Below are the surface energy, ionisation energy and mean nearest-neighbour distance of 14 films with (100) faces. They were calculated, not measured. The method was r2SCAN, and the program was VASP 6.6.1.

| crystal | crystal structure | film | surface energy (J/m²) | ionisation energy (eV) | mean nearest-neighbour distance (Å) |
|---|---|---|---|---|---|
| AlGa2Sb3(100) | I-4m2 | 6.6 Å | 0.61 | 4.936 | 2.657 |
| KCdSb(100) | P4/nmm | 4.8 Å | 0.35 | 2.977 | 3.053 |
| ZnCdHgTe3(100) | Imm2 | 9.0 Å | 0.23 | 5.306 | 2.705 |
| YSc2In3N6(100) | C2/m | 7.0 Å | 1.25 | 4.344 | 2.267 |
| YSc2InN4(100) | I4/mmm | 4.6 Å | 1.02 | 3.576 | 2.193 |
| BaClF(100) | P4/nmm | 8.7 Å | 0.48 | 6.604 | 2.751 |
| Sr4CoCuN4(100) | C2/m | 18.6 Å | 0.71 | 1.893 | 2.092 |
| TiGeO4(100) | I-4m2 | 7.4 Å | 0.93 | 7.595 | 1.832 |
| B3Sb2As(100) | Imm2 | 7.2 Å | 1.29 | 5.124 | 2.107 |
| CsCrCl3(100) | C2/m | 12.4 Å | 0.14 | 3.568 | 2.631 |
| Al2B3As5(100) | C2 | 8.2 Å | 1.53 | 4.782 | 2.178 |
| AlIn2SbAs2(100) | Imm2 | 8.7 Å | 0.55 | 5.092 | 2.576 |
| KMgBi(100) | P4/nmm | 12.2 Å | 0.44 | 3.660 | 3.141 |
| Cd5SeS4(100) | Imm2 | 8.3 Å | 0.43 | 6.205 | 2.503 |

No crystal in the table exceeds the surface energy of Al2B3As5(100), which is 1.53 J/m². None falls below that of CsCrCl3(100), which is 0.14 J/m². Crystals with a larger mean nearest-neighbour distance mostly have a lower surface energy. An exception appears with KMgBi(100) and CsCrCl3(100). With 3.141 Å, KMgBi(100) has the larger mean nearest-neighbour distance, while CsCrCl3(100) has 2.631 Å. The surface energy of KMgBi(100), 0.44 J/m², is higher than the 0.14 J/m² of CsCrCl3(100). A further exception involves AlGa2Sb3(100) and Cd5SeS4(100). The mean nearest-neighbour distance is 2.657 Å for AlGa2Sb3(100) and 2.503 Å for Cd5SeS4(100). So AlGa2Sb3(100) has the larger mean nearest-neighbour distance. Its surface energy of 0.61 J/m² is nevertheless higher than the 0.43 J/m² of Cd5SeS4(100). The 3 crystals that contain arsenic have a mean surface energy of 1.12 J/m². The others have a mean of 0.60 J/m². Sr4CoCuN4(100) and B3Sb2As(100) are close in mean nearest-neighbour distance, with 2.092 Å and 2.107 Å. They are far apart in surface energy, with 0.71 J/m² and 1.29 J/m².